Crystals of space group P4/mmm: volume per atom, maximum zone-centre phonon frequency without LO shift and minimum optical phonon frequency

We calculated the volume per atom, maximum zone-centre phonon frequency without LO shift and minimum optical phonon frequency of 7 crystals of space group P4/mmm. The method was r2SCAN+rVV10, and the runs were done in the unnamed plane-wave code.

```json
[
  {"crystal": "K2BrCl", "volume per atom (Å³)": 32.76, "max. phonon at Γ, no LO shift (cm⁻¹)": 156, "min. optical phonon at Γ (cm⁻¹)": 44.4},
  {"crystal": "TaCo2Ru", "volume per atom (Å³)": 12.57, "max. phonon at Γ, no LO shift (cm⁻¹)": 247, "min. optical phonon at Γ (cm⁻¹)": 146.6},
  {"crystal": "TaCo2Ir", "volume per atom (Å³)": 12.72, "max. phonon at Γ, no LO shift (cm⁻¹)": 252, "min. optical phonon at Γ (cm⁻¹)": 131.6},
  {"crystal": "TaCo2Rh", "volume per atom (Å³)": 12.54, "max. phonon at Γ, no LO shift (cm⁻¹)": 271, "min. optical phonon at Γ (cm⁻¹)": 142.1},
  {"crystal": "BaZn4Si3", "volume per atom (Å³)": 18.70, "max. phonon at Γ, no LO shift (cm⁻¹)": 355, "min. optical phonon at Γ (cm⁻¹)": 56.3},
  {"crystal": "MgPb3O4", "volume per atom (Å³)": 16.85, "max. phonon at Γ, no LO shift (cm⁻¹)": 623, "min. optical phonon at Γ (cm⁻¹)": -380.7},
  {"crystal": "Ca2TaBiO6", "volume per atom (Å³)": 14.69, "max. phonon at Γ, no LO shift (cm⁻¹)": 785, "min. optical phonon at Γ (cm⁻¹)": -260.3}
]
```

K2BrCl has the largest volume per atom here, 32.76 Å³. TaCo2Rh has the smallest, 12.54 Å³. Put the minimum optical phonon frequency next to the volume per atom. Where the minimum optical phonon frequency is higher, the volume per atom is mostly smaller. K2BrCl and MgPb3O4 break the pattern. The minimum optical phonon frequency of K2BrCl is higher: 44.4 cm⁻¹ against -380.7 cm⁻¹. But its volume per atom is larger: 32.76 Å³ against 16.85 Å³. The same thing happens with BaZn4Si3 and Ca2TaBiO6. BaZn4Si3 has a minimum optical phonon frequency of 56.3 cm⁻¹, and Ca2TaBiO6 has -260.3 cm⁻¹. That gives BaZn4Si3 the higher minimum optical phonon frequency. But in volume per atom it is 18.70 Å³ against 14.69 Å³, so BaZn4Si3's volume per atom is larger. Now split the table. 4 crystals contain tantalum. Their mean volume per atom is 13.13 Å³. The others average 22.77 Å³.

The table lists the phonon frequencies. Any negative value in it is really an imaginary frequency. Where one shows up, the structure is not stable in this form.